Calculated mean nearest-neighbour distance, minimum direct gap and layer spacing of sheets that contain lead

Listed here are 7 sheets that contain lead together with their mean nearest-neighbour distance, minimum direct gap and layer spacing, each obtained from an r2SCAN+rVV10 calculation in the unnamed plane-wave code.

```
crystal       form  mean nearest-neighbour distance (Å)  minimum direct gap (eV)  layer spacing (Å)
PbSeO3    2 layers                                1.830                     3.83               4.22
ZnPbO2    3 layers                                2.080                     1.73               4.38
SiPbTeC   2 layers                                2.132                     0.41               8.44
SnPb3O4   2 layers                                2.243                     1.78               5.07
PbBr2     4 layers                                3.041                     2.96               6.26
PbBi2Te4  2 layers                                3.127                     0.93              14.29
PbI2      2 layers                                3.236                     2.86               7.08
```

As a rule, though with some exceptions, the crystals with the larger mean nearest-neighbour distances also have the larger layer spacings. For PbBr2 (mean nearest-neighbour distance 3.041 Å, layer spacing 6.26 Å) and SiPbTeC (mean nearest-neighbour distance 2.132 Å, layer spacing 8.44 Å), the tendency fails: the larger mean nearest-neighbour distance belongs to PbBr2, yet its layer spacing is smaller. Of all entries, PbSeO3 has the smallest mean nearest-neighbour distance at 1.830 Å, and PbI2 the largest at 3.236 Å.